# Bulk modulus, elastic constant C13 and formation energy calculated for crystals that contain antimony

For 18 crystals that contain antimony we calculated the bulk modulus, elastic constant C13 and formation energy with PBEsol, using VASP. The results are collected in the table below.

| crystal | structure | bulk modulus (GPa) | C13 (GPa) | formation energy (eV/atom) |
|---|---|---|---|---|
| NiSb | NiAs type | 129.8 | 89.8 | −0.320 |
| Al2SbP | R-3m | 83.3 | 59.0 | −0.166 |
| Sb2SeO2 | I4/mmm | 95.1 | 49.8 | −0.973 |
| Ga4SbAs3 | I-42m | 64.2 | 45.7 | −0.251 |
| Al4Sb3As | P-4m2 | 57.5 | 43.4 | −0.168 |
| Al2Ga2Sb3P | P-4m2 | 58.2 | 43.0 | −0.133 |
| CdSiSb2 | I-42d | 51.5 | 41.4 | 0.091 |
| InBSbN | P3m1 | 95.8 | 38.4 | 0.115 |
| Ga5Sb4As | I-4 | 51.6 | 36.1 | −0.152 |
| Al2Ga3SbAs4 | R3m | 64.9 | 33.4 | −0.274 |
| Al3Ga2Sb4As | R3m | 55.8 | 29.3 | −0.148 |
| Al3GaInSb5 | R3m | 50.8 | 27.8 | −0.090 |
| AlGa2Sb3 | P3m1 | 52.5 | 26.6 | −0.113 |
| NaSbSe2 | R-3m | 39.5 | 24.6 | −0.633 |
| SrMg2Sb2 | P-3m1 | 40.8 | 22.6 | −0.758 |
| Sr6SbPN2 | P4/mmm | 51.8 | 17.9 | −0.924 |
| RbCdSb | P4/nmm | 22.8 | 13.9 | −0.384 |
| Li3SbTe3S | R3m | 6.4 | 4.8 | −0.510 |

Values of the elastic constant C13 range from 4.8 GPa for Li3SbTe3S to 89.8 GPa for NiSb. In general, the elastic constant C13 tends to be higher where the bulk modulus is higher. The comparison of InBSbN with Ga4SbAs3 runs counter to this trend. Although InBSbN has the higher bulk modulus of the two (95.8 GPa against 64.2 GPa), its elastic constant C13 is lower (38.4 GPa against 45.7 GPa).